For 19 crystals that contain aluminium, the density and mean nearest-neighbour distance were calculated with r2SCAN+rVV10. The calculations were performed with the unnamed code, and the results are collected in the table. The mean atomic mass depends only on the chemical formula and is therefore not a result of the calculations.

| crystal | structure | mean atomic mass (u) | density (g/cm³) | mean nearest-neighbour distance (Å) |
|---|---|---|---|---|
| AlBO3 | R-3c | 17.2 | 3.6 | 1.49 |
| AlGa2InO6 | R3 | 37.7 | 6.3 | 1.93 |
| AlInO3 | P6_3/mmc | 38.0 | 5.8 | 1.93 |
| ScZnAlO4 | Imma | 28.8 | 4.5 | 1.95 |
| BaHfAl2O6 | P4/mmm | 46.6 | 7.5 | 1.99 |
| BaAl2Pb3Bi2O12 | I4mm | 71.1 | 9.0 | 2.11 |
| TaAlC2 | P4/mmm | 58.0 | 9.2 | 2.18 |
| Cs3AlF6 | Fm-3m | 54.0 | 4.6 | 2.20 |
| AlIn3N4 | R-3m | 53.4 | 7.8 | 2.23 |
| Ti2AlN | P6_3/mmc | 34.2 | 4.4 | 2.26 |
| Y3AlN4 | R-3m | 43.7 | 5.6 | 2.33 |
| Sc3AlO | Pm-3m | 35.6 | 3.6 | 2.36 |
| Al2IN | P-6m2 | 48.7 | 3.9 | 2.40 |
| Cr3AlCd2S8 | R-3m | 47.4 | 4.1 | 2.43 |
| Al3Ni4Ge | Im-3m | 48.5 | 6.9 | 2.48 |
| Al3Ir2 | P-3m1 | 93.1 | 10.0 | 2.49 |
| Al4Pt3Ir | R3 | 110.7 | 12.9 | 2.56 |
| AlCuPd2 | P4/mmm | 75.8 | 9.4 | 2.62 |
| Nb3Al | Pm-3n | 76.4 | 7.3 | 2.66 |

In general, a higher mean atomic mass is accompanied by a higher density. This trend is not followed by Al2IN and AlGa2InO6. For Al2IN, the mean atomic mass is 48.7 u and the density is 3.9 g/cm³, while for AlGa2InO6 they are 37.7 u and 6.3 g/cm³. Thus the mean atomic mass of Al2IN is higher, but its density is lower. The lower density of Al2IN compared with AlGa2InO6, despite its heavier atoms, is explained by its larger volume per atom, 20.677 Å³ against 10.010 Å³. A further exception is found for Cs3AlF6 and BaHfAl2O6: Cs3AlF6 has the higher mean atomic mass of the two (54.0 u against 46.6 u), yet its density (4.6 g/cm³) is lower than that of BaHfAl2O6 (7.5 g/cm³). The greater mean atomic mass of Cs3AlF6 is outweighed by the larger volume per atom, 19.390 Å³ compared with 10.342 Å³ for BaHfAl2O6, so that Cs3AlF6 is the less dense of the two.